We consider 7 films that contain phosphorus. Their mean nearest-neighbour distance, electron affinity and band gap were computed in VASP 6.6.1 at the PBE level and are listed below.

| crystal | crystal structure | film | mean nearest-neighbour distance (Å) | electron affinity (eV) | band gap (eV) |
|---|---|---|---|---|---|
| Al2GaP2N(100) | I-4m2 | 5.5 Å | 2.1139 | 4.67 | 0.189 |
| Al3GaSb2P2(11-20) | R3m | 4.2 Å | 2.4367 | 3.71 | 1.724 |
| GaCuPCl(11-20) | R3m | 3.9 Å | 2.2133 | 3.42 | 2.233 |
| AlB2P3(11-20) | P3m1 | 8.5 Å | 2.0119 | 4.70 | 0.475 |
| AlIn4P5(100) | Imm2 | 4.1 Å | 2.4358 | 3.63 | 1.911 |
| Ga3AsP2(010) | Imm2 | 17.8 Å | 2.3901 | 4.12 | 0.970 |
| AlGa2As2P(11-20) | P3m1 | 4.0 Å | 2.3717 | 3.65 | 1.819 |

Among these crystals, the electron affinity of AlB2P3(11-20) is largest, namely 4.70 eV. That of GaCuPCl(11-20) is smallest, namely 3.42 eV. The electron affinity and the band gap tend to move in opposite directions. Where the electron affinity is larger, the band gap is mostly smaller. AlB2P3(11-20) is an exception. Its electron affinity is larger than that of Al2GaP2N(100) (4.70 eV against 4.67 eV). Yet its band gap, 0.475 eV, is larger than that of Al2GaP2N(100), 0.189 eV.